Here we collect 10 films with (001) faces together with their mean nearest-neighbour distance and surface energy. Every value was calculated with PET-OMat-S, using UPET.

```
crystal           crystal structure    film  mean nearest-neighbour distance (Å)  surface energy (J/m²)
Ta2NbSi3Ge3(001)                 C2   6.7 Å                               2.6204                  1.742
Zr2N(001)                    rutile   4.9 Å                               2.1108                  2.048
Ba2CuO3(001)                   Immm  19.5 Å                               2.2196                  0.368
TiN(001)                  rock salt  10.6 Å                               2.0808                  1.126
GaSb(001)                      Pa-3  11.3 Å                               2.6551                  0.340
RhGe(001)                     P2_13   4.8 Å                               2.4905                  1.069
PdP2(001)                      C2/c   7.5 Å                               2.2292                  1.368
Ta(001)                       Pm-3n   3.3 Å                               2.5662                  2.639
ScSb(001)                 rock salt  17.7 Å                               2.9165                  0.509
ZrGeO4(001)                  I4_1/a   7.9 Å                               1.8508                  0.842
```

We find no clear connection between the mean nearest-neighbour distance and the surface energy of these crystals.